The table below lists substitution energy, distance to the site's neighbours and change in volume per atom for 11 antimony-doped crystals that contain sulfur. All values were calculated at the rVV10 level with the unnamed plane-wave code.

| crystal | crystal structure | defect | substitution energy (eV) | mean distance to neighbours (Å) | change in volume (%) |
|---|---|---|---|---|---|
| NbS2 | CdI2 type | Sb-doped, cell of 27 atoms | 2.8 | 2.5820 | 2.9 |
| CrMo3Se4S4 | P3m1 | Sb-doped, cell of 36 atoms | 4.6 | 2.6526 | 2.8 |
| In2SeS | R3m | Sb-doped, cell of 32 atoms | 2.0 | 2.7906 | 2.4 |
| HfS3 | P2_1/m | Sb-doped, cell of 32 atoms | 3.8 | 2.9129 | 2.1 |
| TiS2 | CdI2 type | Sb-doped, cell of 27 atoms | 2.2 | 2.9000 | 1.1 |
| MoS2 | R3m | Sb-doped, cell of 48 atoms | 2.4 | 2.7680 | 0.9 |
| Sn4Se7S | P3m1 | Sb-doped, cell of 36 atoms | 1.2 | 3.0034 | 0.2 |
| W2Mo2Te5Se2S | Cm | Sb-doped, cell of 24 atoms | 1.1 | 2.8125 | -0.1 |
| Ge4SnTe4S | R3m | Sb-doped, cell of 30 atoms | 0.8 | 2.8041 | -0.1 |
| Mo4Te4Se3S | P3m1 | Sb-doped, cell of 36 atoms | 1.0 | 2.8074 | -0.4 |
| ZrWTe2S2 | P-6m2 | Sb-doped, cell of 24 atoms | 1.1 | 2.8148 | -0.6 |

In this table the substitution energy is highest for Sb-doped CrMo3Se4S4 and lowest for Sb-doped Ge4SnTe4S, with values of 4.6 eV and 0.8 eV. Crystals with a higher substitution energy tend to have a larger change in volume per atom as well, though not in every case. The tendency does not hold for Sb-doped ZrWTe2S2 compared with Sb-doped Ge4SnTe4S. With a higher substitution energy (1.1 eV, against 0.8 eV for Sb-doped Ge4SnTe4S), Sb-doped ZrWTe2S2 has a smaller change in volume per atom, -0.6 % against -0.1 %. For the 4 crystals in the table that contain tellurium, the substitution energy averages 1.0 eV. The remaining crystals average 2.7 eV.